Below are band gaps for 6 crystals of space group R3. They come from calculations with PBEsol+D3, carried out in GPAW 26.7.0. Structural relaxation was done beforehand with r2SCAN. The mean atomic masses were worked out from the formulas alone.

| crystal | mean atomic mass (u) | band gap (eV) |
|---|---|---|
| Hg2Ge2N3Cl3 | 69.5 | 0.28 |
| Al2GaInO6 | 33.5 | 3.20 |
| MgCdSiGeO6 | 33.3 | 3.10 |
| AlGa2InO6 | 37.7 | 2.67 |
| Cd2Ge2N3Cl3 | 51.8 | 0.98 |
| Cd3Se2S | 87.9 | 0.58 |

- The band gap is largest for Al2GaInO6, with 3.20 eV, and smallest for Hg2Ge2N3Cl3, with 0.28 eV.
- In most pairs of crystals, the one with the larger band gap has the lower mean atomic mass.
- Al2GaInO6 and MgCdSiGeO6 go against this tendency. Al2GaInO6 has the larger band gap (3.20 eV against 3.10 eV), yet its mean atomic mass is higher (33.5 u against 33.3 u).
- Averaged over the 3 crystals that contain oxygen, the band gap is 2.99 eV. For the rest it is 0.61 eV.